Crystals of three elements compared by shear modulus, minimum direct gap, bulk modulus and formation energy

We start from 8 crystals of three elements. For each of them the table gives the shear modulus, minimum direct gap, bulk modulus and formation energy, calculated at the revPBE+D3(BJ) level with SIESTA.

\begin{tabular}{lrrrrr}
\hline
crystal & structure & shear modulus (GPa) & minimum direct gap (eV) & bulk modulus (GPa) & formation energy (eV/atom) \\
\hline
Rb2ICl & P4/mmm & 8.8 & 3.894 & 15.73 & -2.1461 \\
Cd3Se2S & I-4m2 & 11.9 & 0.970 & 53.28 & -0.5638 \\
Mg3Se2S & I-4m2 & 13.7 & 3.043 & 51.88 & -1.3207 \\
In2SeS & P-3m1 & 18.1 & 0.587 & 35.78 & -0.5748 \\
Ga2SeS & P-3m1 & 22.5 & 1.238 & 37.50 & -0.6799 \\
Zn3Se2S & I-4m2 & 25.9 & 1.790 & 65.94 & -0.6034 \\
Al3AsP2 & P3m1 & 45.4 & 2.523 & 85.54 & -0.4663 \\
ZnSiN2 & R3m & 93.0 & 0.836 & 189.48 & -0.6578 \\
\hline
\end{tabular}

No crystal in the table exceeds ZnSiN2 in bulk modulus (189.48 GPa), and none falls below Rb2ICl (15.73 GPa). In most cases, the crystal with the higher shear modulus also has the higher bulk modulus. In2SeS and Cd3Se2S go against this. The shear modulus is higher for In2SeS (18.1 GPa) than for Cd3Se2S (11.9 GPa), whereas the bulk modulus of In2SeS, 35.78 GPa, is lower than that of Cd3Se2S, 53.28 GPa. Averaged over the 5 crystals that contain sulfur, the bulk modulus is 48.88 GPa. For the remaining crystals the average is 96.92 GPa.